This table gives calculated values, not measured ones: the band gaps of 6 crystals of space group Pc, obtained with mBJ in VASP. The crystal structures come from a prior relaxation with r2SCAN. The calculations do not produce the mean atomic mass. It comes directly from the chemical formula.

```
crystal     mean atomic mass (u)  band gap (eV)
Na2MgSiO4                   20.3           7.17
Na2ZnSiO4                   25.4           6.06
HfTiO4                      48.4           3.81
ZnAg2SiSO3                  48.7           2.32
ZnAg2SiS4                   54.7           2.95
ZnCd2HgS4                   77.4           2.00
```

In general, the mean atomic mass falls as the band gap rises, although not in every case. Counter to this tendency, the mean atomic mass of ZnAg2SiS4 (54.7 u) is higher than that of ZnAg2SiSO3 (48.7 u), even though the band gap of ZnAg2SiS4 is larger (2.95 eV vs 2.32 eV). Averaged over the 3 crystals that contain sulfur, the band gap is 2.42 eV, compared with 5.68 eV for the rest.